**Calculated band gap, volume per atom and density for crystals of space group Fmm2**

Here we look at 8 crystals of space group Fmm2. The table shows their band gap, volume per atom and density. We calculated these values with LDA, using CP2K 2026.2. The column with the mean atomic mass needs no calculation. You can get it from the formula alone.

\begin{tabular}{lrrrr}
\hline
crystal & mean atomic mass (u) & band gap (eV) & volume per atom (Å³) & density (g/cm³) \\
\hline
AlB2N3 & 15.1 & 2.25 & 10.5 & 2.390 \\
AlB2P3 & 23.6 & 0.00 & 18.2 & 2.156 \\
BAs & 42.9 & 0.00 & 18.2 & 3.917 \\
AlB2As3 & 45.6 & 0.00 & 20.4 & 3.707 \\
Na3SbAs2Cl2 & 51.4 & 0.00 & 22.7 & 3.769 \\
AlGa3As2P2 & 56.0 & 1.26 & 21.0 & 4.433 \\
BSb & 66.3 & 0.00 & 22.0 & 5.010 \\
AlB2Sb3 & 69.0 & 0.00 & 23.9 & 4.800 \\
\hline
\end{tabular}

The density is highest for BSb. Its value is 5.010 g/cm³. The density is lowest for AlB2P3. Its value is 2.156 g/cm³. The density and the mean atomic mass tend to move together. Where the density is higher, the mean atomic mass is usually higher too. A few crystals may not follow this. Be careful with this trend. For AlB2N3, the density is 2.390 g/cm³ and the mean atomic mass is 15.1 u. For AlB2P3, the density is 2.156 g/cm³ and the mean atomic mass is 23.6 u. Here the higher density comes with a mean atomic mass that is lower. At first this result may look odd. The atoms of AlB2P3 are heavier, but AlB2P3 is less dense than AlB2N3. The explanation is the volume per atom: 18.2 Å³ for AlB2P3 and 10.5 Å³ for AlB2N3. Density is mean atomic mass over volume per atom. So the extra room in AlB2P3 accounts for its lower density. Now split the table into two groups. 3 crystals contain antimony. Their mean density is 4.526 g/cm³. The remaining crystals have a mean density of 3.321 g/cm³.